### Table of volume per atom and density for crystals of space group P-1

Below are volume per atom and density for 13 crystals of space group P-1. They come from calculations with PET-OMAD-S, carried out in UPET. The mean atomic mass is not a calculated result. It follows directly from the formula.

| crystal | mean atomic mass (u) | volume per atom (Å³) | density (g/cm³) |
|---|---|---|---|
| Li9Al4 | 13 | 16.3 | 1.336 |
| Na4GeO4 | 25 | 13.7 | 3.086 |
| Sc2Al3GaN6 | 27 | 9.5 | 4.704 |
| Sc3Al2InN6 | 32 | 10.5 | 5.111 |
| Cd2B2O5 | 36 | 11.7 | 5.150 |
| Si4GeSn | 51 | 22.5 | 3.742 |
| Ba4ZrHf3S12 | 78 | 24.0 | 5.396 |
| Rh2SbSe8 | 87 | 21.0 | 6.889 |
| Hf4ZnAl4Ga2Ag | 95 | 16.7 | 9.410 |
| Hf4ZnAlGa5Ag | 105 | 16.5 | 10.560 |
| WSnTe2Se2 | 119 | 28.2 | 7.036 |
| In2AuSb2 | 134 | 24.6 | 9.043 |
| W3Mo | 162 | 15.6 | 17.213 |

- Broadly, a higher mean atomic mass comes with a higher density in this table, although the pattern is not strict.
- Compare Si4GeSn and Sc3Al2InN6: mean atomic mass 51 u and 32 u, density 3.742 g/cm³ and 5.111 g/cm³. Here the crystal with the higher mean atomic mass has the lower density, against the trend.
- Density is mean atomic mass divided by volume per atom. The atoms of Si4GeSn are heavier than those of Sc3Al2InN6, but they also occupy 22.5 Å³ each compared with 10.5 Å³. The larger volume per atom is therefore what makes Si4GeSn the less dense crystal.